Table of Fermi velocity and density of states near the Fermi level for crystals with the Heusler structure that contain gold

This table lists the Fermi velocity and density of states near the Fermi level of 9 crystals with the Heusler structure that contain gold, calculated with r2SCAN in VASP. The structures used here come from an earlier relaxation with PBEsol. The mean atomic mass is taken from the formula rather than from the calculations.

| crystal | mean Fermi velocity (×10⁵ m/s) | mean atomic mass (u) | DOS within 0.2 eV of the Fermi level (states/eV per atom) |
|---|---|---|---|
| TiNi2Au | 3.39 | 91 | 0.943 |
| AuPd2Ge | 6.98 | 121 | 0.529 |
| YInAu2 | 8.81 | 149 | 0.390 |
| MnAlAu2 | 9.25 | 119 | 0.347 |
| HfGaAu2 | 8.66 | 161 | 0.306 |
| HfInAu2 | 8.53 | 172 | 0.291 |
| HfAlAu2 | 8.57 | 150 | 0.283 |
| CuAgAu2 | 12.97 | 141 | 0.265 |
| Ag2AuSn | 11.96 | 133 | 0.260 |

Crystals with a higher Fermi velocity tend to have a lower density of states near the Fermi level. Compare YInAu2 with HfInAu2. Although the Fermi velocity of YInAu2 is higher (8.81 ×10⁵ m/s against 8.53 ×10⁵ m/s), its density of states near the Fermi level is higher, at 0.390 states/eV per atom against 0.291 states/eV per atom. TiNi2Au comes out on top for density of states near the Fermi level with 0.943 states/eV per atom, while Ag2AuSn sits at the bottom with 0.260 states/eV per atom.